Films with (0001) faces: calculated ionisation energy, minimum direct gap and surface energy

The following values of ionisation energy, minimum direct gap and surface energy for 8 films with (0001) faces are calculated, not measured. The calculations used PBE as implemented in CP2K.

| crystal | crystal structure | film | ionisation energy (eV) | minimum direct gap (eV) | surface energy (J/m²) |
|---|---|---|---|---|---|
| InCu3O2(0001) | R-3m | 9.8 Å | 4.54 | 0.211 | 0.1 |
| Si3N4(0001) | P6_3/m | 5.8 Å | 6.24 | 2.418 | 2.6 |
| Sc2O3(0001) | R-3c | 9.6 Å | 8.21 | 4.231 | 1.3 |
| LaCl3(0001) | P6_3/m | 4.4 Å | 8.34 | 5.208 | 0.1 |
| LuF3(0001) | P-3c1 | 6.8 Å | 8.86 | 6.686 | 0.5 |
| MgTiO3(0001) | R-3 | 4.7 Å | 4.09 | 2.474 | 1.8 |
| Al2O3(0001) | R-3c | 4.4 Å | 5.64 | 3.450 | 1.7 |
| Na3P(0001) | P6_3/mmc | 17.7 Å | 2.63 | 0.452 | 0.4 |

A similar ionisation energy does not guarantee a similar surface energy: Sc2O3(0001) and LaCl3(0001) have an ionisation energy of 8.21 eV and 8.34 eV, but a surface energy of 1.3 J/m² and 0.1 J/m². In this table there is no clear relation between the ionisation energy and the surface energy.